# Lattice parameter a, lattice parameter b and band gap of crystals of space group Pm that contain arsenic

The table below lists lattice parameter a, lattice parameter b and band gap for 6 crystals of space group Pm that contain arsenic, calculated with TPSS in VASP 6.6.1.

```
crystal      a (Å)  b (Å)  band gap (eV)
Al4As3P       6.55  3.990           1.79
Ga4As3P       6.56  3.986           0.73
Al2In2SbAs3   6.05  4.282           0.47
Sb2As2Te5Se   7.22  4.148           0.34
Al2In2BiAs3   6.11  4.310           0.00
In4As3P       7.08  4.313           0.00
```

The largest lattice parameter a in the table belongs to Sb2As2Te5Se at 7.22 Å, the smallest to Al2In2SbAs3 at 6.05 Å. Band gap does not follow lattice parameter a in any clear way across this table. Going down the group gives a rising lattice parameter a at every step: Al4As3P 6.55 Å, Ga4As3P 6.56 Å, In4As3P 7.08 Å.

Some of these crystals exist only on paper. Calculations of this kind cannot show whether all of them can be made.